Calculations with PBE in the unnamed code supplied the density, formation energy, mean nearest-neighbour distance and band gap shown for the 15 crystals of space group Cm in this table.

| crystal | density (g/cm³) | formation energy (eV/atom) | mean nearest-neighbour distance (Å) | band gap (eV) |
|---|---|---|---|---|
| Mg5HgSe2S4 | 3.38 | -1.172 | 2.501 | 1.6 |
| Al2SbP | 3.42 | -0.353 | 2.464 | 0.9 |
| Zn5Se2S3 | 4.50 | -0.769 | 2.380 | 1.5 |
| YSc4AlN6 | 4.52 | -1.638 | 2.187 | 0.3 |
| Al2Ga6PN7 | 5.01 | -0.538 | 1.967 | 0.0 |
| Ti3WSi8 | 5.35 | -0.404 | 2.499 | 0.0 |
| Ga3InAsPN2 | 5.42 | -0.135 | 2.121 | 0.0 |
| Y2TaSbO8 | 6.26 | -2.722 | 2.021 | 3.3 |
| TiNbSiGe | 6.28 | -0.412 | 2.584 | 0.0 |
| Cd2Hg3Te3Se2 | 6.69 | -0.318 | 2.752 | 0.0 |
| ZnHg2Te2S | 6.79 | -0.275 | 2.554 | 0.0 |
| Ta3MoO8 | 7.94 | -2.363 | 1.967 | 0.0 |
| TaNb2Sb3 | 9.45 | -0.091 | 2.804 | 0.0 |
| TaMo5N6 | 9.99 | -0.441 | 2.176 | 0.0 |
| Ta5NbN3 | 14.23 | -0.916 | 2.157 | 0.0 |

At 14.23 g/cm³, the density of Ta5NbN3 is the highest listed, whereas that of Mg5HgSe2S4, at 3.38 g/cm³, is the lowest. The density and the band gap largely move against each other, and a smaller band gap is found mostly among the crystals whose density is higher. Among the crystals that break the pattern are Y2TaSbO8 and YSc4AlN6, where a higher density for Y2TaSbO8 (6.26 g/cm³ against 4.52 g/cm³) goes with a larger band gap (3.3 eV against 0.3 eV). The 5 crystals that contain tantalum have a mean density of 9.57 g/cm³, while the remaining ones average 5.14 g/cm³.